### Calculated electron affinity, ionisation energy and band gap of films that contain oxygen

I calculated the electron affinity, ionisation energy and band gap of 12 films that contain oxygen with WC, running SIESTA, and set out the values in the table below. I did not relax the structures with the method used for the properties but beforehand, with PBE.

```json
[
  {"crystal": "NaCuO2(010)", "crystal structure": "C2/m", "film": "6.9 Å", "electron affinity (eV)": 3.672, "ionisation energy (eV)": 4.1, "band gap (eV)": 0.418},
  {"crystal": "Mg3ZnO4(11-20)", "crystal structure": "P3m1", "film": "6.6 Å", "electron affinity (eV)": 2.936, "ionisation energy (eV)": 5.4, "band gap (eV)": 2.468},
  {"crystal": "Sc2O3(10-11)", "crystal structure": "R-3c", "film": "8.9 Å", "electron affinity (eV)": 1.976, "ionisation energy (eV)": 5.5, "band gap (eV)": 3.495},
  {"crystal": "Mg2ZnCdO4(010)", "crystal structure": "Cm", "film": "6.7 Å", "electron affinity (eV)": 3.753, "ionisation energy (eV)": 5.6, "band gap (eV)": 1.812},
  {"crystal": "Sr2TiSnO6(100)", "crystal structure": "I4/m", "film": "8.5 Å", "electron affinity (eV)": 3.636, "ionisation energy (eV)": 6.0, "band gap (eV)": 2.318},
  {"crystal": "Na2TaNbO6(11-20)", "crystal structure": "R-3", "film": "8.3 Å", "electron affinity (eV)": 3.842, "ionisation energy (eV)": 6.2, "band gap (eV)": 2.346},
  {"crystal": "ZnAlInO4(11-20)", "crystal structure": "R3m", "film": "6.6 Å", "electron affinity (eV)": 4.473, "ionisation energy (eV)": 6.2, "band gap (eV)": 1.739},
  {"crystal": "Ge2N2O(010)", "crystal structure": "Cmc2_1", "film": "8.8 Å", "electron affinity (eV)": 5.030, "ionisation energy (eV)": 6.6, "band gap (eV)": 1.520},
  {"crystal": "ZnSnO3(0001)", "crystal structure": "R-3", "film": "4.8 Å", "electron affinity (eV)": 4.076, "ionisation energy (eV)": 6.6, "band gap (eV)": 2.519},
  {"crystal": "VPO4(100)", "crystal structure": "I-4", "film": "7.9 Å", "electron affinity (eV)": 6.297, "ionisation energy (eV)": 6.7, "band gap (eV)": 0.372},
  {"crystal": "Li2TaNbO6(11-20)", "crystal structure": "R-3", "film": "7.8 Å", "electron affinity (eV)": 4.270, "ionisation energy (eV)": 6.9, "band gap (eV)": 2.602},
  {"crystal": "ZrHfO4(010)", "crystal structure": "Cmmm", "film": "13.8 Å", "electron affinity (eV)": 3.906, "ionisation energy (eV)": 7.3, "band gap (eV)": 3.373}
]
```

There is a tendency, though not a strict one, for the electron affinity to increase with the ionisation energy. A counterexample: ZrHfO4(010) (ionisation energy 7.3 eV, electron affinity 3.906 eV) and Ge2N2O(010) (ionisation energy 6.6 eV, electron affinity 5.030 eV). The ionisation energy of ZrHfO4(010) is higher, yet its electron affinity is smaller. I find ZnSnO3(0001) and VPO4(100) almost equal in ionisation energy (6.6 eV and 6.7 eV), yet far apart in electron affinity (4.076 eV and 6.297 eV).